We ran PBEsol calculations in the unnamed plane-wave code on 6 point defects in crystals that contain sulfur, and the table shows the resulting maximum gap near the Fermi level, maximum shift of a host atom and outward shift of the neighbours.

| crystal | crystal structure | defect | max. gap near the Fermi level (eV) | max. shift of a host atom (Å) | mean outward shift of neighbours (Å) |
|---|---|---|---|---|---|
| Sn3Se3S | – | Sn vacancy (next to 1 S and 3 Se), sheet, cell of 27 atoms | 0.27 | 1.4 | -0.29 |
| Zn3Hg2S5 | R3m | S vacancy (site 2 of 5), cell of 29 atoms | 0.59 | 0.6 | -0.20 |
| KBiS2 | R-3m | Bi-on-S antisite, cell of 28 atoms | 0.89 | 0.3 | 0.17 |
| Zn3HgS4 | Pm | Zn vacancy (site 3 of 3), +2% biaxial strain in the (010) plane, cell of 31 atoms | 1.11 | 0.2 | -0.01 |
| ZnS | R3m | S-on-Zn antisite (site 5 of 5), cell of 30 atoms | 1.11 | 0.2 | 0.12 |
| Na2SO4 | Fddd | Na vacancy, cell of 41 atoms | 5.22 | 0.3 | 0.18 |

There is a general tendency for the outward shift of the neighbours to be larger in crystals whose maximum gap near the Fermi level is larger, with some exceptions. One exception to this is the Zn vacancy in Zn3HgS4, which has a larger maximum gap near the Fermi level than the Bi-on-S antisite in KBiS2 (1.11 eV against 0.89 eV), yet its outward shift of the neighbours of -0.01 Å is smaller than the 0.17 Å of the Bi-on-S antisite in KBiS2. The largest maximum gap near the Fermi level in the table belongs to the Na vacancy in Na2SO4 (5.22 eV), and the smallest to the Sn vacancy in Sn3Se3S (0.27 eV).